# Calculated values: outward shift of the neighbours and maximum shift of a host atom of point defects in crystals that contain magnesium

The table lists the calculated outward shift of the neighbours and maximum shift of a host atom of 10 point defects in crystals that contain magnesium, obtained with r2SCAN in VASP.

```
crystal	crystal structure	defect	mean outward shift of neighbours (Å)	max. shift of a host atom (Å)
MgSe	rock salt	Mg vacancy, cell of 31 atoms	0.06	0.06
MgSO4	Cmcm	O vacancy (3-fold site), cell of 35 atoms	-0.12	0.20
Li2MgPb	P6_3/mmc	Mg vacancy, cell of 23 atoms	-0.16	0.18
MgS	rock salt	Mg vacancy, cell of 53 atoms	0.07	0.07
MgZnCd2O4	Pm	Zn-on-Cd antisite (site 2 of 2), cell of 32 atoms	-0.19	0.23
Mg5Hg3	P6_3/mcm	Mg vacancy (8-fold site), cell of 31 atoms	-0.09	0.16
Mg2Si	antifluorite	Si-on-Mg antisite, cell of 24 atoms	-0.10	0.10
Mg3Sn	Cu3Au type	Sn-on-Mg antisite, cell of 32 atoms	0.03	0.09
MgSe2O5	Pbcn	O vacancy (site 2 of 3), cell of 31 atoms	-0.13	0.18
Mg2TeSe	Pmn2_1	Se-on-Te antisite, cell of 32 atoms	-0.17	0.18
```

Where the outward shift of the neighbours is larger, the maximum shift of a host atom is mostly smaller. Against this tendency, the O vacancy in MgSO4 has a larger outward shift of the neighbours than the Mg vacancy in Li2MgPb (-0.12 Å and -0.16 Å) and still a larger maximum shift of a host atom (0.20 Å and 0.18 Å). The maximum shift of a host atom ranges from 0.06 Å for the Mg vacancy in MgSe to 0.23 Å for the Zn-on-Cd antisite in MgZnCd2O4. The mean maximum shift of a host atom is 0.20 Å for the 3 crystals that contain oxygen and 0.12 Å for the others.